The table lists the maximum zone-centre phonon frequency without LO shift, Debye temperature and volume per atom of 12 crystals of space group Imm2, calculated with MACE-MPA-0 in MACE 0.3.16.

| crystal | max. phonon at Γ, no LO shift (cm⁻¹) | elastic Debye temperature (K) | volume per atom (Å³) |
|---|---|---|---|
| GaIn2Sb3 | 196 | 198.7 | 33.863 |
| Zn3Te2Se | 197 | 224.7 | 27.649 |
| Si2Ge3Sn | 297 | 299.1 | 23.845 |
| Hf2AlC | 358 | 343.9 | 15.595 |
| Mg2Zn2CdS5 | 370 | 306.3 | 22.527 |
| Co3PdRuSi10 | 374 | 322.7 | 13.987 |
| Ba2Si3 | 418 | 218.2 | 30.284 |
| VWN2 | 441 | 555.0 | 9.395 |
| In2BAsP2 | 500 | 282.2 | 22.013 |
| Si3GeC2 | 588 | 600.8 | 13.285 |
| Hf3Ti2Nb2C7 | 665 | 662.7 | 11.603 |
| NbIrRu2O8 | 694 | 429.1 | 11.345 |

In most cases, where the Debye temperature is higher, the volume per atom is smaller. Compare Si3GeC2 and NbIrRu2O8: the first has the higher Debye temperature, 600.8 K against 429.1 K, but its volume per atom is larger, 13.285 Å³ against 11.345 Å³. The tendency also fails for Hf3Ti2Nb2C7 and VWN2. Of the two, Hf3Ti2Nb2C7 has the higher Debye temperature, at 662.7 K against 555.0 K, while its volume per atom (11.603 Å³) is larger than that of VWN2 (9.395 Å³).